## A table of band gap and electron affinity for films with (100) faces

We used VASP with PBE to calculate the band gap and electron affinity of 11 films with (100) faces. The table shows what came out. We did not relax the structures in this step. They had already been relaxed with LDA.

| crystal | crystal structure | film | band gap (eV) | electron affinity (eV) |
|---|---|---|---|---|
| LiZrSiP(100) | P4/nmm | 3.5 Å | 0.4 | 3.356 |
| RbGaF4(100) | – | 7 Å, F at the surface | 5.5 | 2.989 |
| Li2LuCl5(100) | I4/m | 4.0 Å | 2.0 | 4.694 |
| Ga3AsP2(100) | I-4m2 | 7.7 Å | 1.0 | 4.098 |
| Cs2TiIBrCl4(100) | I4mm | 3.7 Å | 1.6 | 4.503 |
| Ge(100) | I4/mmm | 10.3 Å, H-capped | 0.7 | 3.757 |
| HfTiO4(100) | I-4m2 | 5.8 Å | 2.6 | 3.936 |
| BeGaAgS3(100) | P-1 | 14.6 Å | 0.9 | 5.301 |
| ZnO(100) | P4_2/mnm | 11.1 Å | 1.0 | 4.453 |
| ZnHg4Te5(100) | Imm2 | 6.7 Å | 1.0 | 3.847 |
| AlGaO3(100) | C2/m | 11.5 Å | 3.3 | 3.368 |

We looked for a link between the electron affinity and the band gap, but in this table there is no clear one. LiZrSiP(100) (3.356 eV) and AlGaO3(100) (3.368 eV) hardly differ in electron affinity. Their band gaps, however, are 0.4 eV and 3.3 eV. Looking at the electron affinity, the two ends are BeGaAgS3(100) (5.301 eV) and RbGaF4(100) (2.989 eV).